This table collects 9 sheets that contain zinc. Their ionisation energy, electron affinity and mean nearest-neighbour distance were calculated with VASP 6.6.1 at the PBEsol level.

| crystal | ionisation energy (eV) | electron affinity (eV) | mean nearest-neighbour distance (Å) |
|---|---|---|---|
| Zn3CdBr8 | 7.0 | 3.53 | 2.63 |
| ZnCdCl4 | 7.8 | 3.64 | 2.49 |
| ZnCdBr4 | 7.0 | 3.66 | 2.64 |
| ZnCdI4 | 6.1 | 3.96 | 2.86 |
| ZnTe | 5.1 | 4.21 | 2.69 |
| ZnHgCl4 | 7.4 | 4.77 | 2.49 |
| ZnCdF4 | 8.7 | 4.87 | 2.08 |
| ZnSnI6 | 6.1 | 5.22 | 2.82 |
| ZnPbCl6 | 7.9 | 6.14 | 2.46 |

As a rule of thumb for this set, the higher the ionisation energy, the smaller the mean nearest-neighbour distance, with some exceptions. An example that goes the other way: the ionisation energy of ZnCdI4 (6.1 eV) is higher than that of ZnTe (5.1 eV), and still ZnCdI4 has a larger mean nearest-neighbour distance, 2.86 Å compared with 2.69 Å. Of all entries, ZnCdF4 has the smallest mean nearest-neighbour distance and ZnCdI4 the largest, at 2.08 Å and 2.86 Å respectively.